This file holds volume per atom, effective electron mass and maximum zone-centre phonon frequency without LO shift for 8 crystals of space group P3m1. The values come from PBEsol calculations run in Quantum ESPRESSO 7.5.

```
crystal,volume per atom (Å³),electron mass (mₑ),"max. phonon at Γ, no LO shift (cm⁻¹)"
MgZnTe2,30.6,0.1,264
MgZn2CdO4,12.8,0.1,584
MgZnCdS3,22.1,0.2,366
InSiCN,12.5,0.2,805
Al2InAsP2,22.8,0.3,435
YScGaN3,11.6,0.4,613
Hf2Si3C5,12.5,0.7,880
ScAl3N4,11.4,0.9,796
```

Among these crystals, the volume per atom of MgZnTe2 is largest, at 30.6 Å³. The volume per atom of ScAl3N4 is smallest, at 11.4 Å³. In most cases, the volume per atom is smaller where the maximum zone-centre phonon frequency without LO shift is higher. This is a tendency, not a rule. One exception is Hf2Si3C5. It has a higher maximum zone-centre phonon frequency without LO shift than ScAl3N4 (880 cm⁻¹ against 796 cm⁻¹), but its volume per atom is larger (12.5 Å³ against 11.4 Å³). 3 crystals in the table contain nitrogen. Their mean volume per atom is 11.8 Å³, against 20.2 Å³ for the rest.